The table below lists mean nearest-neighbour distance and density for 8 crystals of space group Cmce, calculated with MACE-MPA-0 in MACE.

```
crystal     mean nearest-neighbour distance (Å)  density (g/cm³)
LaBi2                                      3.23             9.17
LaAs2                                      2.78             6.35
Na2LiGaAs2                                 2.74             3.54
Ag2Se                                      2.73             7.63
La2Ni3                                     2.68             7.78
PdGe2                                      2.60             7.83
NiGe2                                      2.52             7.33
Ba4Ti3O10                                  2.14             5.81
```

The largest mean nearest-neighbour distance in the table belongs to LaBi2 at 3.23 Å, the smallest to Ba4Ti3O10 at 2.14 Å. In this table, density and mean nearest-neighbour distance show no clear relation.